**Crystals of space group P6_3 compared by volume per atom, electronic permittivity, static permittivity and birefringence**

Below are 6 crystals of space group P6_3. Their volume per atom, electronic permittivity, static permittivity and birefringence were calculated using PBEsol as implemented in VASP 6.6.1.

\begin{tabular}{lrrrr}
\hline
crystal & volume per atom (Å³) & electronic relative permittivity & static relative permittivity & birefringence, extraordinary less ordinary index \\
\hline
LaH3O3 & 9.7 & 3.54 & 16.38 & 0.0640 \\
LuH3O3 & 8.0 & 3.53 & 19.78 & 0.0653 \\
YH3O3 & 8.3 & 3.47 & 16.54 & 0.0643 \\
CsNaBeF4 & 17.7 & 1.93 & 5.28 & 0.0108 \\
KAlSiO4 & 14.5 & 2.48 & 6.79 & -0.0041 \\
LiIO3 & 12.8 & 4.08 & 8.89 & -0.1317 \\
\hline
\end{tabular}

At the top end, CsNaBeF4 reaches a volume per atom of 17.7 Å³, and at the bottom end LuH3O3 has 8.0 Å³. There is no exception here: the ranking by static permittivity is the ranking by volume per atom turned round. The 3 crystals that contain hydrogen have a mean volume per atom of 8.7 Å³, against 15.0 Å³ for the rest.